**Films that contain oxygen: surface energy and band gap**

The table lists surface energy and band gap for 8 films that contain oxygen. All values were calculated with PBE in SIESTA.

| crystal | crystal structure | film | surface energy (J/m²) | band gap (eV) |
|---|---|---|---|---|
| LaNbO4(001) | I4_1/a | 5.9 Å | 0.64 | 4.104 |
| SiGeO4(110) | C222_1 | 15.2 Å | 0.94 | 4.060 |
| TiO2(010) | Pbca | 13.9 Å | 0.94 | 2.232 |
| GaInO3(0001) | R-3 | 19.1 Å | 1.09 | 1.546 |
| GeSnO4(010) | P2_1/c | 9.9 Å | 1.16 | 0.869 |
| TiVO4(100) | Pmn2_1 | 5.8 Å | 1.01 | 0.000 |
| SrRuO3(001) | Pnma | 11.2 Å | 1.12 | 0.000 |
| NaTiO2(11-20) | R-3m | 6.0 Å | 1.19 | 0.000 |

Crystals with a higher surface energy mostly have a smaller band gap. The tendency does not hold for GeSnO4(010) and TiVO4(100). The surface energy is 1.16 J/m² for GeSnO4(010) and 1.01 J/m² for TiVO4(100). The band gap is 0.869 eV for GeSnO4(010) and 0.000 eV for TiVO4(100), so larger for GeSnO4(010).